## Minimum direct gap and electron affinity of films that contain mercury

For this exercise we computed the minimum direct gap and electron affinity of 7 films that contain mercury with PBE, using GPAW 26.7.0, and collected the results in the following table.

```
crystal,crystal structure,film,minimum direct gap (eV),electron affinity (eV)
Cd2HgTe3(100),I-4m2,4.7 Å,1.5,3.8
Zn2CdHgS4(11-20),P3m1,6.0 Å,1.9,4.2
ZnHgSe2(11-20),P3m1,6.3 Å,1.5,4.3
ZnHgTeS(11-20),R3m,6.5 Å,1.1,4.4
CdHgTeSe(11-20),P3m1,11.4 Å,0.9,4.4
Cd2HgSeS2(11-20),P3m1,8.6 Å,1.2,4.6
Zn3CdHg2Se6(010),Cm,12.7 Å,0.9,4.7
```

If you plot the electron affinity against the minimum direct gap, most points follow a falling trend, so a larger minimum direct gap usually means a smaller electron affinity. Contrary to this tendency, Cd2HgSeS2(11-20) has a larger minimum direct gap than CdHgTeSe(11-20) (1.2 eV against 0.9 eV), while its electron affinity is larger (4.6 eV against 4.4 eV). Grouping the crystals gives the following means for the minimum direct gap: 1.1 eV for the 4 that contain selenium, and 1.5 eV for the remainder.